Elastic constant C11, shear modulus and elastic constant C33 of crystals that contain aluminium

Below, the elastic constant C11, shear modulus and elastic constant C33 of 10 crystals that contain aluminium are shown. These values were obtained from MACE-MPA-0+D3(BJ) calculations in MACE. It cannot be concluded from calculations of this kind that every crystal listed can be made. Some of them exist only on paper.

| crystal | structure | C11 (GPa) | shear modulus (GPa) | C33 (GPa) |
|---|---|---|---|---|
| Al3GaO6 | R-3 | 439.1 | 110.23 | 287.9 |
| BaTiAl2O6 | P4/mmm | 304.5 | 92.79 | 324.2 |
| AlInAg2O4 | P-6m2 | 200.5 | 47.46 | 395.2 |
| AlGa2As3 | P3m1 | 138.1 | 36.40 | 143.4 |
| AlIn2AsP2 | P3m1 | 124.9 | 29.77 | 135.2 |
| YAlN2 | P-4m2 | 236.4 | 25.75 | 123.5 |
| MgAl2Se2S2 | R-3m | 96.4 | 24.66 | 99.0 |
| Al2SeS | R3m | 100.3 | 21.85 | 43.7 |
| Al4As3PO16 | I-4 | 36.9 | 18.53 | 49.4 |
| Al2TeSe | P3m1 | 67.5 | 15.36 | 29.8 |

Of all entries, the elastic constant C33 of AlInAg2O4 is highest (395.2 GPa). That of Al2TeSe is lowest (29.8 GPa). In most cases, a higher elastic constant C33 goes with a higher shear modulus. Exceptions may occur. One exception is AlInAg2O4 compared with Al3GaO6: AlInAg2O4 has the higher elastic constant C33 of the two (395.2 GPa against 287.9 GPa), yet its shear modulus is lower (47.46 GPa against 110.23 GPa). Averaged over the 4 crystals that contain oxygen, the elastic constant C33 is 264.2 GPa. Averaged over the others, it is 95.8 GPa.